The table lists 8 chlorine-doped crystals with their distance to the site's neighbours, substitution energy and change in volume per atom. We calculate all values with PET-OMAD-S in UPET.

```
crystal   crystal structure                      defect  mean distance to neighbours (Å)  substitution energy (eV)  change in volume (%)
Rh3Pb2S2               R-3m  Cl-doped, cell of 28 atoms                           2.4359                       0.4                   0.9
CdTe                 P3_121  Cl-doped, cell of 24 atoms                           2.8850                      −0.5                  −0.6
Cu2SeBr                 R3m  Cl-doped, cell of 28 atoms                           2.3489                      −0.2                  −1.1
TiVRuC                P-3m1  Cl-doped, cell of 32 atoms                           2.2304                       1.6                   2.2
NiTeSe                 P3m1  Cl-doped, cell of 27 atoms                           2.3809                      −0.2                  −0.7
Ta2Se8I                I422  Cl-doped, cell of 44 atoms                           3.0634                      −0.3                  −1.5
Zn2SeS                P-4m2  Cl-doped, cell of 32 atoms                           2.5775                       0.6                   1.5
Sn3TeSe2              P-3m1  Cl-doped, cell of 24 atoms                           3.1244                      −0.5                  −0.4
```

- As a rule, a higher substitution energy comes with a smaller distance to the site's neighbours. The rule is a tendency, not a law.
- An exception is Cl-doped Zn2SeS against Cl-doped Cu2SeBr: Cl-doped Zn2SeS has the higher substitution energy of the two (0.6 eV against −0.2 eV), yet its distance to the site's neighbours of 2.5775 Å is larger than that of Cl-doped Cu2SeBr (2.3489 Å).
- Group the crystals. Those that contain tellurium (3 of them) average −0.4 eV in substitution energy. The remaining ones average 0.4 eV.

Here the defects are neutral. We give their energies for atoms exchanged with the pure elements.